For 18 crystals of space group Pm, the table gives density of states near the Fermi level and volume per atom. Everything in it was computed with PBEsol in VASP 6.6.1. The mean atomic mass column comes straight from the formula, not from the calculations.

| crystal | DOS within 0.2 eV of the Fermi level (states/eV per atom) | mean atomic mass (u) | volume per atom (Å³) |
|---|---|---|---|
| GaB2AsN4 | 0.032 | 27.79 | 8.80 |
| Mg2CdCuO4 | 0.375 | 36.07 | 12.72 |
| CoNi2PdB4 | 0.521 | 40.75 | 8.40 |
| TiNi3Si3Ge | 0.543 | 47.60 | 12.98 |
| Ti2Mo2Si3Ge | 0.484 | 55.56 | 14.82 |
| Al3CoNi3Pt | 0.590 | 63.88 | 11.87 |
| Al5CoCuIrRu2 | 0.323 | 65.17 | 12.82 |
| CoPdSiGe | 0.319 | 66.52 | 13.52 |
| GaInAsN | 0.108 | 68.37 | 18.82 |
| GaAgSeS | 0.351 | 72.16 | 18.78 |
| Ga3SbAs3P | 0.170 | 73.33 | 22.73 |
| Ti2PdRuGe4 | 0.639 | 74.22 | 15.78 |
| Ni2PdRuGe4 | 0.321 | 76.92 | 14.20 |
| NiPdPt2Si4 | 0.279 | 83.45 | 14.05 |
| TaNbSe5 | 0.595 | 95.53 | 27.58 |
| CoNi3SiPb3 | 0.498 | 110.59 | 16.74 |
| PdPt2RuGe4 | 0.251 | 111.02 | 15.73 |
| PtIrSiGe | 0.154 | 122.00 | 15.11 |

At the top end for volume per atom is TaNbSe5 with 27.58 Å³. At the bottom is CoNi2PdB4 with 8.40 Å³. Broadly, the crystals with a higher mean atomic mass are the ones with a larger volume per atom, though there are exceptions. PtIrSiGe and Ga3SbAs3P go against it. The mean atomic mass of PtIrSiGe is higher than that of Ga3SbAs3P (122.00 u and 73.33 u), but the volume per atom of PtIrSiGe is smaller: 15.11 Å³ compared with 22.73 Å³.